### Films that contain nickel compared by density of states near the Fermi level and surface energy

The table lists the density of states near the Fermi level and surface energy of 11 films that contain nickel, calculated with PBEsol in FLEUR.

```
crystal,crystal structure,film,DOS within 0.2 eV of the Fermi level (states/eV per atom),surface energy (J/m²)
CoNiSi4(101),P4/mmm,12.3 Å,0.3,1.5
NiRu3(110),Pmmm,8.6 Å,1.3,2.6
NiRuSi2(110),P4/mmm,6.2 Å,0.5,1.3
CoNi2(0001),P-3m1,18.0 Å,1.2,2.2
AlNi(110),CsCl type,12.1 Å,0.4,1.8
Ni2Cu3(100),C2/m,3.6 Å,1.3,2.3
NiCu(110),P4/mmm,7.0 Å,1.7,2.3
NiCuSi(110),half-Heusler,9.5 Å,0.5,1.6
CoNi(110),P4/mmm,8.6 Å,1.3,2.8
ZnNiTe2(10-10),P-3m1,3.7 Å,0.5,0.5
FeNi(101),P4/mmm,12.1 Å,0.8,2.5
```

CoNi(110) has the highest surface energy in the table (2.8 J/m²). The lowest surface energy is found for ZnNiTe2(10-10) (0.5 J/m²). Sorted by density of states near the Fermi level, the crystals fall roughly into the same order by surface energy. A higher density of states near the Fermi level usually comes with a higher surface energy. NiRuSi2(110) and AlNi(110) run against this tendency. Although the density of states near the Fermi level of NiRuSi2(110) is higher, 0.5 states/eV per atom as against 0.4 states/eV per atom, its surface energy (1.3 J/m²) is lower than that of AlNi(110) (1.8 J/m²). Averaged over the 3 crystals that contain silicon, the surface energy is 1.5 J/m², compared with 2.1 J/m² for the rest.